## Calculated defect formation energy, density of states near the Fermi level and maximum shift of a host atom of point defects in crystals that contain ruthenium

Using PBEsol as implemented in VASP 6.6.1, the defect formation energy, density of states near the Fermi level and maximum shift of a host atom were calculated for 11 point defects in crystals that contain ruthenium. The results are shown below.

```
crystal      crystal structure                                                             defect  defect formation energy (eV)  DOS within 0.4 eV of the Fermi level (states/eV per atom)  max. shift of a host atom (Å)
AlCoNiRu                 F-43m                                Al-on-Ni antisite, cell of 32 atoms                        −1.896                                                      1.128                           0.03
Al4CuRu                 P4/mmm                                Ru-on-Cu antisite, cell of 24 atoms                        −1.466                                                      0.342                           0.11
RuRe                      R-3m                                Ru-on-Re antisite, cell of 32 atoms                        −0.021                                                      0.960                           0.01
TiTaRu2                 P4/mmm                                Ru-on-Ta antisite, cell of 32 atoms                         0.314                                                      0.576                           0.22
ZnRu2Ge                 P4/mmm                                Zn-on-Ge antisite, cell of 32 atoms                         0.885                                                      0.938                           0.05
Al6CoNi2Ru3              P-3m1                         Ru vacancy (site 2 of 2), cell of 35 atoms                         1.301                                                      0.298                           0.14
Ir2RuSi6                 P-3m1         Si vacancy (next to 1 Ir, 3 Ru and 6 Si), cell of 35 atoms                         1.362                                                      0.438                           0.26
TaCo2Ru                 P4/mmm                                Ru-on-Ta antisite, cell of 32 atoms                         1.778                                                      1.087                           0.06
Al2CuRu                   Cmmm  Al-on-Ru antisite (next to 8 Al, 3 Cu and 3 Ru), cell of 32 atoms                         1.810                                                      0.302                           0.20
YRu3B2                  P6/mmm                                       Ru vacancy, cell of 35 atoms                         2.655                                                      0.645                           0.10
RuB2                      Pmmn                                       Ru vacancy, cell of 23 atoms                         3.363                                                      0.265                           0.13
```

Crystals with a higher density of states near the Fermi level mostly have a smaller maximum shift of a host atom. Check the Si vacancy in Ir2RuSi6 and the Ru vacancy in RuB2 for yourself. The Si vacancy in Ir2RuSi6 has the higher density of states near the Fermi level (0.438 states/eV per atom, against 0.265 states/eV per atom for the Ru vacancy in RuB2), yet its maximum shift of a host atom (0.26 Å) is larger than that of the Ru vacancy in RuB2 (0.13 Å). Of the crystals in the table, the Si vacancy in Ir2RuSi6 has the largest maximum shift of a host atom, 0.26 Å, and the Ru-on-Re antisite in RuRe the smallest, 0.01 Å.